The table below gives the maximum gap near the Fermi level and maximum atomic spin moment of 14 point defects in crystals that contain selenium. All values were calculated with LDA in GPAW. The crystal structures had been relaxed with r2SCAN before these calculations.

| crystal | crystal structure | defect | max. gap near the Fermi level (eV) | max. spin moment of an atom (μB) |
|---|---|---|---|---|
| NaCrSe2 | R-3m | 14.3% Mg | 0.7 | 2.747 |
| Cr2CdSe4 | spinel | Cd vacancy, cell of 27 atoms | 0.3 | 2.741 |
| BeSe | zinc blende | Ge-doped, cell of 54 atoms | 1.3 | 0.276 |
| Li2In2SeS3 | C2 | 8.33% P | 1.1 | 0.272 |
| Mg2SeS | R3m | Sb-doped, cell of 28 atoms | 1.2 | 0.245 |
| Mg3TeSeS | Imm2 | As-doped, cell of 30 atoms | 1.4 | 0.240 |
| MgSe | R3m | far pair of P dopants, cell of 24 atoms | 1.9 | 0.237 |
| Sn2SeO3 | R-3m | As-doped, cell of 24 atoms | 0.8 | 0.237 |
| In2CdSe4 | P-42m | Cd vacancy, cell of 27 atoms | 0.2 | 0.204 |
| Mg2Cd3Se5 | I-4m2 | Bi-doped, cell of 50 atoms | 0.4 | 0.179 |
| Ga2CdSe4 | I-4 | Ga vacancy (site 1 of 2), cell of 34 atoms | 0.7 | 0.095 |
| ZnSe | wurtzite | Pt-doped, cell of 36 atoms | 0.4 | 0.000 |
| Zn2SeS | R3m | Zn vacancy (next to 3 S and 1 Se), cell of 27 atoms | 1.6 | 0.000 |
| Sr3Te2Se | P-6m2 | Se vacancy, cell of 23 atoms | 1.3 | 0.000 |

Sorting the crystals by maximum gap near the Fermi level does not bring the maximum atomic spin moment into any recognisable order.